### Computed maximum atomic spin moments of crystals of three elements

This table holds maximum atomic spin moments of 11 crystals of three elements. None of it is measured. I calculated everything with PBEsol in Quantum ESPRESSO. All structures had been relaxed with PBE first. The mean atomic mass is not a calculated result. It follows from the formula.

```
crystal    structure  max. spin moment of an atom (μB)  mean atomic mass (u)
Co3Ni3Cu2       P4mm                             1.824                 60.00
TaCo4W         F-43m                             0.329                100.09
Fe2Co3Ni3      P-4m2                             2.773                 58.07
V4GaS8         F-43m                             1.067                 40.77
Co3Pt3Mo2      P-4m2                             0.884                119.24
NiCu2Ir         P3m1                             0.611                 94.50
MgVAs2      P6_3/mmc                             0.739                 56.27
MgRuO3           R-3                             0.000                 34.67
Fe4PdRu         Cmmm                             2.772                 71.81
Co2NiIr         R-3m                             1.860                 92.19
FeCo2Ni       P4/mmm                             2.693                 58.10
```

The maximum atomic spin moment ranges from 0.000 μB for MgRuO3 to 2.773 μB for Fe2Co3Ni3. Sorting by maximum atomic spin moment gives no clear order in the mean atomic mass. Mean maximum atomic spin moment: 2.746 μB for the 3 crystals that contain iron, 0.914 μB for the rest.